Calculated values of the work function and density of states near the Fermi level follow for 14 films with (110) faces. The method is vdW-DF2, and the program is SIESTA 5.4.2. The geometries come from an earlier relaxation with PBEsol.

| crystal | crystal structure | film | work function (eV) | DOS within 0.2 eV of the Fermi level (states/eV per atom) |
|---|---|---|---|---|
| ScN(110) | rock salt | 11.1 Å | 3.2 | 0.06 |
| BaZnPdSb2(110) | P4/nmm | 9.5 Å | 3.4 | 0.41 |
| Nb4WO5(110) | – | 10 Å, W at the surface | 4.1 | 0.65 |
| Nb4SbO5(110) | – | 10 Å, Sb at the surface | 4.2 | 0.55 |
| TiWSi4(110) | F222 | 6.1 Å | 4.3 | 0.63 |
| MnNi(110) | CsCl type | 8.1 Å | 4.4 | 0.56 |
| Mn2CoPd(110) | P4/mmm | 4.1 Å | 4.6 | 1.11 |
| NiSi(110) | Pnma | 8.4 Å | 4.6 | 0.38 |
| Sn(110) | Ia-3 | 11.2 Å, H-capped | 4.7 | 0.07 |
| MnFe2NiPt2(110) | P4/mmm | 7.6 Å | 4.7 | 0.86 |
| MnCo2Si(110) | Heusler | 7.9 Å | 4.7 | 0.67 |
| NiSi2(110) | fluorite | 9.5 Å | 4.8 | 0.31 |
| Fe2CoNi(110) | Pmmm | 8.1 Å | 4.8 | 1.05 |
| NiPtSi2(110) | P4mm | 4.6 Å | 4.9 | 0.23 |

Sorting by the work function does not give any clear pattern in the density of states near the Fermi level.